Overview of mean nearest-neighbour distance, elastic constant C11, shear modulus and elastic constant C13 for crystals of three elements

Here we collect 11 crystals of three elements and their mean nearest-neighbour distance, elastic constant C11, shear modulus and elastic constant C13. Every value was calculated with PET-OMAD-S, using UPET 0.3.1.

```
crystal            mean nearest-neighbour distance (Å)  C11 (GPa)  shear modulus (GPa)  C13 (GPa)
BaPd2P2 (I4/mmm)                                 2.593      147.7                   44       84.9
GaBSb2 (P-4m2)                                   2.399      125.2                   38       50.8
Al5B2As7 (R3m)                                   2.291      131.3                   41       42.5
B5P3N2 (R3m)                                     1.730      364.0                  152       88.2
ZrTa2N3 (P-3m1)                                  2.194      430.3                  111      255.1
ZnIn2Te4 (I-4)                                   2.698       45.1                   16       22.9
Al2CuIr (P4/mmm)                                 2.567      246.8                   72      148.9
NaNbO2 (P6_3/mmc)                                2.187      332.7                   93       66.0
InB3Sb4 (R3m)                                    2.355      129.6                   20       42.8
ZnB12C2 (R-3m)                                   1.671      509.3                  191      -24.6
TaNbB2 (P4/mmm)                                  2.288      445.2                  164       87.8
```

The mean nearest-neighbour distance ranges from 1.671 Å for ZnB12C2 up to 2.698 Å for ZnIn2Te4. On the whole, the mean nearest-neighbour distance and the shear modulus move in opposite directions: a larger mean nearest-neighbour distance tends to come with a lower shear modulus. BaPd2P2 and InB3Sb4 do not follow this. The mean nearest-neighbour distance of BaPd2P2 is larger (2.593 Å versus 2.355 Å), but its shear modulus of 44 GPa is higher than the 20 GPa of InB3Sb4.